Density of states near the Fermi level, formation energy and mean nearest-neighbour distance for a set of crystals that contain aluminium

The table below lists the density of states near the Fermi level, formation energy and mean nearest-neighbour distance of 6 crystals that contain aluminium, as calculated with r2SCAN+D3(BJ)+SOC in the unnamed plane-wave code.

```
crystal           DOS within 0.2 eV of the Fermi level (states/eV per atom)  formation energy (eV/atom)  mean nearest-neighbour distance (Å)
Al7Ir (Cmmm)                                                           0.31                       -0.25                               2.7286
Al2RuMo5 (P-4m2)                                                       0.55                       -0.25                               2.5105
Al2WMo5 (P-4m2)                                                        0.43                       -0.23                               2.5344
Al7Ru (Cmmm)                                                           0.45                       -0.20                               2.7166
Al7Cu (Cmmm)                                                           0.32                       -0.01                               2.7313
Al7Ag (Cmmm)                                                           0.30                        0.03                               2.7794
```

In general, the density of states near the Fermi level decreases as the mean nearest-neighbour distance increases, although the correspondence is not strict. One departure concerns Al7Ru and Al2WMo5. With a mean nearest-neighbour distance of 2.7166 Å, Al7Ru exceeds Al2WMo5 (2.5344 Å), while its density of states near the Fermi level, at 0.45 states/eV per atom, is higher than that of Al2WMo5, at 0.43 states/eV per atom.